This table lists the volume per atom and density of 7 crystals of three elements, calculated with rMS-RPBEl in VASP. Mean atomic masses are derived from the formulas and do not depend on the calculations.

```
crystal  structure  volume per atom (Å³)  density (g/cm³)  mean atomic mass (u)
Ca3SiO       Pm-3m                 21.72              2.5                 32.86
In4NiAg     P4/mmm                 21.71              8.0                104.31
AlAgS2       I-42d                 21.69              3.8                 49.74
In4NiPd     P4/mmm                 20.80              8.3                104.07
YInCu2     Heusler                 18.10              7.6                 82.70
PdPtSi2     Pmn2_1                 14.80             10.0                 89.42
ZrTaC2       P-3m1                 12.02             10.2                 74.05
```

The volume per atom ranges from 12.02 Å³ for ZrTaC2 to 21.72 Å³ for Ca3SiO. Across the table, the density mostly falls as the volume per atom rises, though not in every case. In4NiAg and AlAgS2 run against the tendency: with a volume per atom of 21.71 Å³ against 21.69 Å³, In4NiAg has the larger volume per atom, whereas its density, 8.0 g/cm³ against 3.8 g/cm³, is higher. Although In4NiAg has the larger volume per atom, it is the denser of the two, because its atoms are heavier on average: 104.31 u against 49.74 u for AlAgS2. In4NiAg and AlAgS2 have nearly the same volume per atom (21.71 Å³ and 21.69 Å³) but clearly different values of the density (8.0 g/cm³ and 3.8 g/cm³).